The table below lists the maximum zone-centre phonon frequency without LO shift and mean nearest-neighbour distance of 11 crystals that contain selenium, as calculated with MACE-MPA-0 in MACE 0.3.16.

```
crystal      structure  max. phonon at Γ, no LO shift (cm⁻¹)  mean nearest-neighbour distance (Å)
As2SeO2         I4/mmm                                   472                                 2.31
HfSi2GeSe8        P3m1                                   431                                 2.33
TaNbSe5           C2/m                                   239                                 2.50
InCuSe2          I-42d                                   198                                 2.50
K2FeCoSe4           C2                                   256                                 2.58
Mg6CdTe5Se2        R3m                                   283                                 2.73
Mg5PbTe5Se        P3m1                                   271                                 2.79
KHf2BiSe6       P4/mmm                                   238                                 2.79
GeSnTeSe           R3m                                   168                                 2.85
Ge3PbTe2Se2       C2/m                                   157                                 2.88
SnPbSe2           R-3m                                   135                                 3.06
```

As a rule, though not always, the crystals whose maximum zone-centre phonon frequency without LO shift is higher are those whose mean nearest-neighbour distance is smaller. An exception is Mg5PbTe5Se: its maximum zone-centre phonon frequency without LO shift is higher than that of InCuSe2 (271 cm⁻¹ against 198 cm⁻¹), yet its mean nearest-neighbour distance is larger (2.79 Å against 2.50 Å).

Another counter-example is provided by Mg6CdTe5Se2 and TaNbSe5. Of the two, Mg6CdTe5Se2 has the higher maximum zone-centre phonon frequency without LO shift (283 cm⁻¹ against 239 cm⁻¹), but its mean nearest-neighbour distance (2.73 Å) is larger than that of TaNbSe5 (2.50 Å). No crystal in the table exceeds SnPbSe2 in mean nearest-neighbour distance, which reaches 3.06 Å there, and none falls below As2SeO2, at 2.31 Å.